# A table of band gaps for crystals of three elements

The band gaps shown below were not measured but calculated, with PBE+D3(BJ) in VASP 6.6.1, for 14 crystals of three elements. The geometry of each crystal was taken from a previous relaxation, which used PBE as its method. One column needs no calculation at all: the mean atomic mass comes straight from the formula of each crystal.

| crystal | structure | band gap (eV) | mean atomic mass (u) |
|---|---|---|---|
| Cd5Hg3Te8 | Cm | 0.00 | 136.5 |
| MgHgSe2 | R3m | 0.22 | 95.7 |
| InAgSe2 | I-42d | 0.00 | 95.2 |
| Ga3Sb2As | Imm2 | 0.00 | 87.9 |
| AlCuTe2 | I-42d | 1.02 | 86.4 |
| Ga3AlAs4 | Amm2 | 0.39 | 67.0 |
| MgGeAs2 | I-42d | 0.54 | 61.7 |
| MgCd3S4 | Amm2 | 1.47 | 61.2 |
| GeSnO4 | Cmmm | 0.70 | 42.6 |
| MgZn2O3 | Cm | 1.41 | 33.8 |
| Li2CuS2 | I-4 | 0.00 | 28.3 |
| AlAsO4 | P3_221 | 3.75 | 27.7 |
| SiGeO4 | P2_1 | 3.83 | 27.5 |
| SiCO4 | C222_1 | 6.26 | 17.3 |

If we separate the crystals that contain oxygen from the others, we find a mean band gap of 3.19 eV for these 5 and 0.40 eV for the remaining ones. There is a clear inverse trend between the mean atomic mass and the band gap. On the whole, the crystals with a higher mean atomic mass show a smaller band gap. The comparison of AlCuTe2 with Li2CuS2 goes against the trend. Although AlCuTe2 has the higher mean atomic mass of the two, 86.4 u rather than 28.3 u, its band gap is larger: 1.02 eV against 0.00 eV.